The table lists the substitution energy and maximum gap near the Fermi level of 12 point defects in crystals that contain sulfur, calculated with PBE+D3(BJ) in GPAW 26.7.0.

| crystal | crystal structure | defect | substitution energy (eV) | max. gap near the Fermi level (eV) |
|---|---|---|---|---|
| Al2SeS | R3m | Pb-doped, cell of 28 atoms | 2.12 | 1.2 |
| MoSeS | R3m | P-doped, −3% biaxial strain in the (0001) plane, cell of 36 atoms | 1.82 | 0.5 |
| W3MoS8 | Imm2 | Re-doped, cell of 24 atoms | 1.69 | 0.5 |
| Sb4Se3S3 | Pm | P-doped, cell of 40 atoms | 1.67 | 0.7 |
| WMoTeS3 | P3m1 | Bi-doped, cell of 24 atoms | 1.18 | 0.3 |
| Mo4Se7S | P3m1 | P-doped, cell of 36 atoms | 1.16 | 0.2 |
| HfS2 | CdI2 type | Ti-doped, cell of 27 atoms | 1.01 | 0.6 |
| Sn2SeS3 | P3m1 | Ge-doped, cell of 24 atoms | 0.72 | 0.4 |
| WMoSe3S | P3m1 | V-doped, cell of 24 atoms | -0.01 | 0.6 |
| HfSnS4 | P3m1 | Cl-doped, cell of 24 atoms | -0.18 | 1.0 |
| W4Se7S | P3m1 | V-doped, cell of 36 atoms | -0.27 | 0.7 |
| W3SeS5 | Cm | Ta-doped, cell of 27 atoms | -0.77 | 0.8 |

Values of maximum gap near the Fermi level range from 0.2 eV for P-doped Mo4Se7S to 1.2 eV for Pb-doped Al2SeS. Sorting by substitution energy does not bring the maximum gap near the Fermi level into any clear order. Crystals that contain molybdenum (5 in the table) average 0.4 eV in maximum gap near the Fermi level, and the rest 0.8 eV. The pure elements serve as the reservoir for exchanged atoms, and all defects are neutral.